### Calculated densities for crystals that contain germanium

Below are densities of 8 crystals that contain germanium. We calculated them with VASP at the RPBE level. The column for mean atomic mass comes from the formula alone.

| crystal | density (g/cm³) | mean atomic mass (u) |
|---|---|---|
| Os3Ge (Cu3Au type) | 18.06 | 160.83 |
| WGe (rock salt) | 12.19 | 128.24 |
| HfGe (CsCl type) | 10.84 | 125.56 |
| LaRhGe3 (I4mm) | 7.38 | 91.94 |
| Zr3Ge (Fm-3m) | 6.88 | 86.58 |
| CaPd2Ge2 (I4/mmm) | 6.63 | 79.64 |
| GaGe (zinc blende) | 4.67 | 71.18 |
| ScGe (Cmcm) | 4.91 | 58.79 |

Crystals with a higher mean atomic mass mostly have a higher density as well. GaGe and ScGe go against this tendency. GaGe has the higher mean atomic mass (71.18 u against 58.79 u), but its density is lower (4.67 g/cm³ against 4.91 g/cm³). Density is the mean atomic mass divided by the volume per atom. For GaGe, the mean atomic mass is larger than for ScGe. But the volume per atom is also larger: 25.3 Å³ against 19.9 Å³. That difference in volume is why GaGe ends up less dense. The density ranges from 4.67 g/cm³ for GaGe to 18.06 g/cm³ for Os3Ge.